# Germanium-doped crystals that contain aluminium: substitution energy and distance to the site's neighbours

The table lists the substitution energy and distance to the site's neighbours of 13 germanium-doped crystals that contain aluminium, calculated with LDA in CP2K.

<table>
<tr><th>crystal</th><th>crystal structure</th><th>defect</th><th>substitution energy (eV)</th><th>mean distance to neighbours (Å)</th></tr>
<tr><td>Al2InAs3</td><td>C222</td><td>Ge-doped, cell of 24 atoms</td><td>1.59</td><td>2.48</td></tr>
<tr><td>Al3AsPN</td><td>Imm2</td><td>Ge-doped, cell of 30 atoms</td><td>1.48</td><td>2.33</td></tr>
<tr><td>YAl2</td><td>cubic Laves</td><td>Ge-doped, cell of 24 atoms</td><td>−0.19</td><td>2.76</td></tr>
<tr><td>ScAlGa2N4</td><td>P-42m</td><td>Ge-doped, cell of 32 atoms</td><td>3.71</td><td>1.87</td></tr>
<tr><td>Al4Sb2AsP</td><td>R3m</td><td>Ge-doped, cell of 32 atoms</td><td>1.49</td><td>2.44</td></tr>
<tr><td>AlBSb2</td><td>R3m</td><td>Ge-doped, cell of 28 atoms</td><td>−0.86</td><td>2.72</td></tr>
<tr><td>Ga3AlAs4</td><td>P-42m</td><td>Ge-doped, −1.2% biaxial strain in the (001) plane, cell of 32 atoms</td><td>1.44</td><td>2.48</td></tr>
<tr><td>Al2AsP</td><td>R3m</td><td>Ge-doped, cell of 28 atoms</td><td>2.03</td><td>2.41</td></tr>
<tr><td>Al3InO6</td><td>R3</td><td>Ge-doped, cell of 40 atoms</td><td>5.94</td><td>1.90</td></tr>
<tr><td>Al2SbAs</td><td>P-4m2</td><td>Ge-doped, cell of 32 atoms</td><td>1.46</td><td>2.45</td></tr>
<tr><td>Al5InSb6</td><td>Pm</td><td>Ge-doped, cell of 24 atoms</td><td>0.93</td><td>2.47</td></tr>
<tr><td>NaAlSi</td><td>P4/nmm</td><td>Ge-doped, cell of 24 atoms</td><td>−0.35</td><td>2.57</td></tr>
<tr><td>Al2Ni</td><td>CdI2 type</td><td>Ge-doped, cell of 27 atoms</td><td>0.41</td><td>2.42</td></tr>
</table>

As a tendency, the substitution energy was lower for crystals with a larger distance to the site's neighbours. Ge-doped Al2InAs3 and Ge-doped Al2Ni did not follow this tendency. Ge-doped Al2InAs3 had the larger distance to the site's neighbours of the two (2.48 Å against 2.42 Å), but its substitution energy of 1.59 eV was higher than the 0.41 eV of Ge-doped Al2Ni. Ge-doped YAl2 had the largest distance to the site's neighbours in the table (2.76 Å), and Ge-doped ScAlGa2N4 had the smallest distance to the site's neighbours (1.87 Å). Each defect was neutral, and its energy was calculated for atoms exchanged with the pure elements.